The density of states near the Fermi level and density of 8 crystals that contain titanium were calculated with HSE12s, using the unnamed plane-wave code, and are collected in the table. Unlike the other columns, the mean atomic mass comes directly from the formula.

```
crystal    structure  DOS within 0.2 eV of the Fermi level (states/eV per atom)  density (g/cm³)  mean atomic mass (u)
TiIr3     Cu3Au type                                                       0.48           18.525                   156
TiTaMo4         Cmmm                                                       0.47           10.741                   102
TiNi3     Cu3Au type                                                       0.31            8.287                    56
Ti2Pb2O5      P4/mmm                                                       0.20            7.894                    66
TiTaSi4         F222                                                       0.21            6.706                    57
Sr2Ti2O5      P4/mmm                                                       0.14            5.068                    39
TiNbSi4         F222                                                       0.21            4.970                    42
TiAl3     Cu3Au type                                                       0.49            3.462                    32
```

The extremes of density are TiIr3 with 18.525 g/cm³ and TiAl3 with 3.462 g/cm³. The density and the mean atomic mass tend to rise together. The tendency does not hold for TiNi3 and Ti2Pb2O5. Although TiNi3 has the higher density of the two (8.287 g/cm³, 7.894 g/cm³), its mean atomic mass of 56 u is lower than the 66 u of Ti2Pb2O5. Why is Ti2Pb2O5 less dense than TiNi3 when its atoms are heavier? They take up more room, 13.793 Å³ per atom compared with 11.219 Å³.